## Computed gap between filled and empty levels and maximum shift of a host atom for point defects in crystals that contain tellurium

Below are the gap between filled and empty levels and maximum shift of a host atom for 10 point defects in crystals that contain tellurium. I computed every value with PBEsol in the unnamed plane-wave code.

| crystal | crystal structure | defect | gap between filled and empty levels (eV) | max. shift of a host atom (Å) |
|---|---|---|---|---|
| MgZn4Te5 | R3m | Zn vacancy (site 3 of 4), cell of 29 atoms | 0.000 | 0.2 |
| Ge2BiSb3Te8 | P1 | Bi-on-Sb antisite (next to 3 Sb and 3 Te), cell of 28 atoms | 0.000 | 0.1 |
| Mg2TeS | P3m1 | Te interstitial, cell of 33 atoms | 1.379 | 0.9 |
| Cd3Hg3Te5S | Cm | Cd interstitial, cell of 37 atoms | 0.289 | 3.0 |
| In2CuAgTe2Se2 | C2 | In-on-Te antisite, cell of 32 atoms | 0.000 | 0.8 |
| Ge2TeS | Pm | Te vacancy, cell of 31 atoms | 0.172 | 0.5 |
| MgZnCd2TeS3 | Pm | S interstitial, cell of 33 atoms | 0.875 | 1.0 |
| CoMoTeO6 | – | Co vacancy, sheet, cell of 35 atoms | 0.000 | 0.3 |
| Ge2BiSbTe5 | P1 | Bi interstitial, cell of 37 atoms | 0.000 | 0.4 |
| MgZn6Te2Se5 | R3m | Se vacancy (site 1 of 5), cell of 41 atoms | 0.270 | 0.8 |

Averaged over the 4 crystals that contain sulfur, the gap between filled and empty levels is 0.679 eV. For the rest it is 0.045 eV. The maximum shift of a host atom and the gap between filled and empty levels tend to rise together in this table, although a few rows break the pattern. Compare the Cd interstitial in Cd3Hg3Te5S and the Te interstitial in Mg2TeS. The maximum shift of a host atom of the Cd interstitial in Cd3Hg3Te5S is larger (3.0 Å against 0.9 Å), and still its gap between filled and empty levels is smaller (0.289 eV against 1.379 eV).